## Table of mean nearest-neighbour distance and formation energy for crystals that contain aluminium

We calculated mean nearest-neighbour distance and formation energy for 9 crystals that contain aluminium. The method was optPBE-vdW. The program was VASP. The results are listed below.

| crystal | structure | mean nearest-neighbour distance (Å) | formation energy (eV/atom) |
|---|---|---|---|
| TiAlN2 | R-3m | 2.06 | -1.518 |
| LiAlS2 | I-42d | 2.32 | -1.483 |
| ZnAlSeN | R3m | 2.12 | -0.648 |
| Al3CoNiRu | P3m1 | 2.50 | -0.646 |
| TiAlMo2C2 | P6_3/mmc | 2.24 | -0.532 |
| Al3NiCuRu | P3m1 | 2.54 | -0.506 |
| Al3SbAsP | Cm | 2.46 | -0.473 |
| ZnAlSbSe | R3m | 2.55 | -0.460 |
| Mn2Al | I4/mmm | 2.42 | -0.280 |

A larger mean nearest-neighbour distance tends to go with a higher formation energy. Al3NiCuRu and Mn2Al are one exception to this. The mean nearest-neighbour distance of Al3NiCuRu is larger (2.54 Å against 2.42 Å). Its formation energy is lower (-0.506 eV/atom against -0.280 eV/atom). The formation energy ranges from -1.518 eV/atom for TiAlN2 to -0.280 eV/atom for Mn2Al. Some crystals in this set exist only on paper. Calculations of this kind cannot tell which ones can be made.